### Computed density, minimum direct gap and mean nearest-neighbour distance of selected crystals that contain oxygen

This table holds calculated density, minimum direct gap and mean nearest-neighbour distance for 10 crystals that contain oxygen. The calculations were done in VASP at the r2SCAN level.

\begin{tabular}{lrrr}
\hline
crystal & density (g/cm³) & minimum direct gap (eV) & mean nearest-neighbour distance (Å) \\
\hline
TiSiO4 (Imm2) & 1.847 & 4.426 & 1.663 \\
Ba3BPO7 (P6\_3mc) & 4.843 & 3.874 & 1.775 \\
HfTiO4 (C2/m) & 6.123 & 3.829 & 1.903 \\
BiOF (Pbcm) & 9.176 & 3.632 & 2.344 \\
NaLaScNbO6 (C2/m) & 5.146 & 3.602 & 2.088 \\
NaLaHfPbO6 (F-43m) & 7.570 & 3.325 & 2.214 \\
WGeO4 (R-3m) & 3.204 & 2.507 & 1.769 \\
TiNiO3 (R3c) & 5.130 & 2.254 & 1.896 \\
Ba2ZnTeO6 (Fm-3m) & 6.924 & 1.532 & 2.147 \\
HfSiO4 (P4/mmm) & 8.027 & 0.565 & 2.055 \\
\hline
\end{tabular}

No crystal in the table exceeds the mean nearest-neighbour distance of BiOF, which is 2.344 Å, and none falls below that of TiSiO4, which is 1.663 Å. If one sorts the crystals by density, the mean nearest-neighbour distance mostly increases along with it: a higher density tends to come with a larger mean nearest-neighbour distance. The tendency does not hold for HfSiO4 and Ba2ZnTeO6. With 8.027 g/cm³ against 6.924 g/cm³, HfSiO4 has the higher density, but with 2.055 Å against 2.147 Å, its mean nearest-neighbour distance is smaller.